For this report I calculated the minimum optical phonon frequency, c-axis Drude plasma energy and c-axis product of resistivity and mean free path of 20 crystals of space group R-3m with PBEsol, using the unnamed plane-wave code, and the results are collected in the table.

```
crystal	min. optical phonon at Γ (cm⁻¹)	c-axis Drude plasma energy (eV)	c-axis product of resistivity and mean free path (×10⁻¹⁶ Ω m²)
Zn3Ga2	55	11.00	6.2
AgRu	109	5.98	6.3
W4Mo	163	7.79	7.7
Mg3In2	75	8.63	8.4
Ta2Re3	141	6.52	9.0
ScTiN2	229	5.82	9.3
HfTaC2	128	6.46	9.7
ScZrN2	205	6.42	10.3
Zr2CN	173	6.46	10.4
LuZrN2	144	6.43	10.7
NiCu	138	4.62	10.9
YZrN2	162	6.42	11.0
In2SbP	79	6.28	11.9
LaZrN2	123	5.48	12.8
Sc2AsSe	162	4.42	16.4
Ti2C	273	2.92	20.1
Zr2C	188	3.06	22.0
Sc2SeS	171	2.78	29.4
Sr2N	101	1.13	179.0
CoPtO2	162	0.09	51636.4
```

There is a rough trend in the table. The crystals with a larger c-axis product of resistivity and mean free path usually have a lower c-axis Drude plasma energy. For Zr2CN and AgRu, the relation is reversed. The c-axis product of resistivity and mean free path of Zr2CN is larger (10.4 ×10⁻¹⁶ Ω m² against 6.3 ×10⁻¹⁶ Ω m²), but its c-axis Drude plasma energy is higher (6.46 eV against 5.98 eV). At the top of the range for c-axis product of resistivity and mean free path is CoPtO2 with 51636.4 ×10⁻¹⁶ Ω m², and at the bottom is Zn3Ga2 with 6.2 ×10⁻¹⁶ Ω m².